Results for crystals of space group F-43m that contain selenium: lattice parameter a, band gap and density

The table lists the lattice parameter a, band gap and density of 6 crystals of space group F-43m that contain selenium, calculated with PBEsol in Quantum ESPRESSO 7.5. Unlike the other columns, the mean atomic mass is fixed by the formula alone.

```
crystal,a (Å),band gap (eV),density (g/cm³),mean atomic mass (u)
CaSeO4,7.381,2.7,3.0,30.51
BaSeO4,7.549,3.5,4.3,46.72
GaNi4CuSe8,10.087,0.0,6.5,71.41
AlNi4CuSe8,10.069,0.0,6.2,68.36
AlCo4CuSe8,9.971,0.2,6.4,68.43
SrSeO4,7.454,3.0,3.7,38.43
```

A larger band gap mostly goes with a smaller lattice parameter a. A counterexample is BaSeO4, whose band gap of 3.5 eV is larger than the 2.7 eV of CaSeO4, while its lattice parameter a, 7.549 Å, is larger than the 7.381 Å found for CaSeO4. The mean band gap is 3.1 eV for the 3 crystals that contain oxygen and 0.1 eV for all others. The series CaSeO4 2.7 eV, SrSeO4 3.0 eV, BaSeO4 3.5 eV changes one element down a group, and the band gap increases at each step.